### Band gap, density and lattice parameter a of crystals of space group P3m1 that contain sulfur

The table listed the band gap, density and lattice parameter a of 15 crystals of space group P3m1 that contain sulfur, calculated with PBEsol+D3(BJ) in GPAW. The mean atomic mass was not a calculated result. It followed directly from the chemical formula.

| crystal | band gap (eV) | mean atomic mass (u) | density (g/cm³) | a (Å) |
|---|---|---|---|---|
| NaLiS2 | 1.0 | 24 | 2.166 | 4.112 |
| Zn4TeSe2S | 0.4 | 72 | 5.439 | 3.958 |
| CaZn2SeS2 | 1.7 | 52 | 3.800 | 3.956 |
| Zn2CdSeS2 | 1.3 | 64 | 5.004 | 3.913 |
| MgZn2SeS2 | 1.8 | 50 | 3.973 | 3.881 |
| Zn2SeS | 1.5 | 60 | 4.986 | 3.843 |
| Zn3HgS4 | 0.9 | 66 | 5.434 | 3.814 |
| BeCdSeS | 1.0 | 58 | 4.870 | 3.743 |
| Ga8Te2Se3S3 | 0.5 | 72 | 5.103 | 3.742 |
| Al4TeSe2S | 0.3 | 53 | 3.681 | 3.726 |
| Ga4TeSeS2 | 0.2 | 69 | 4.976 | 3.721 |
| Zn2BeSeS2 | 2.1 | 47 | 4.335 | 3.698 |
| Ga8Se5S3 | 0.9 | 66 | 4.909 | 3.660 |
| Zn3BeS4 | 2.7 | 42 | 3.951 | 3.657 |
| Ga2SeS | 1.0 | 63 | 4.763 | 3.642 |

The density of a crystal here gave no useful indication of its lattice parameter a.